Calculated with PBE in VASP, the density of states near the Fermi level and maximum atomic spin moment of 9 point defects in crystals that contain cobalt are collected in the table below. The crystal structures had been relaxed with PBEsol before these calculations.

```
crystal  crystal structure                                            defect  DOS within 0.4 eV of the Fermi level (states/eV per atom)  max. spin moment of an atom (μB)
FeCoNi                I4mm                        Pt-doped, cell of 27 atoms                                                        1.1                               2.6
FeCoB2              Pmn2_1                                            25% Al                                                        0.5                               0.6
CoRh               WC type  12.5% Ni, +2% biaxial strain in the (0001) plane                                                        1.2                               1.9
TiNbCo4              F-43m                      Ti vacancy, cell of 23 atoms                                                        1.4                               0.1
CoPtO2                R-3m               Co-on-Pt antisite, cell of 28 atoms                                                        0.3                               0.9
Co4Cu3                P3m1                                          12.5% Ni                                                        0.8                               1.6
Co2Cu                 P2/m                                            25% Pd                                                        1.1                               1.7
Co                     fcc                  N interstitial, cell of 28 atoms                                                        1.1                               1.7
MnGaCo2            Heusler                        Fe-doped, cell of 32 atoms                                                        0.6                               2.7
```

Among these crystals, Fe-doped MnGaCo2 has the largest maximum atomic spin moment, at 2.7 μB, while the Ti vacancy in TiNbCo4 has the smallest, at 0.1 μB. Across this set, the density of states near the Fermi level does not follow the maximum atomic spin moment in any clear way.